### Calculated formation energy and minimum direct gap of crystals of space group P3m1 that contain tellurium

Each row of the table is one of 10 crystals of space group P3m1 that contain tellurium. The columns give the formation energy and minimum direct gap from PBE+D3(BJ) calculations. VASP was used for all of them.

```
crystal      formation energy (eV/atom)  minimum direct gap (eV)
Ga8Te3Se3S2                       -0.46                      0.2
Zn3Te2Se                          -0.45                      0.6
W4TeS7                            -0.81                      1.0
Ga7InTe8                          -0.29                      0.3
WMo3TeSe7                         -0.58                      1.2
MoTeSe                            -0.45                      0.7
Al2Ga5InTe8                       -0.29                      0.6
Ga7InTe3Se5                       -0.43                      0.3
CdTe                              -0.04                      1.2
Zn4TeSe2S                         -0.60                      0.4
```

The formation energy is highest for CdTe (-0.04 eV/atom). It is lowest for W4TeS7 (-0.81 eV/atom). The formation energy does not follow the minimum direct gap in any clear way. Neither rises nor falls with the other. Among the crystals that contain sulfur, 3 in all, the mean formation energy is -0.62 eV/atom. Among the remaining ones it is -0.36 eV/atom.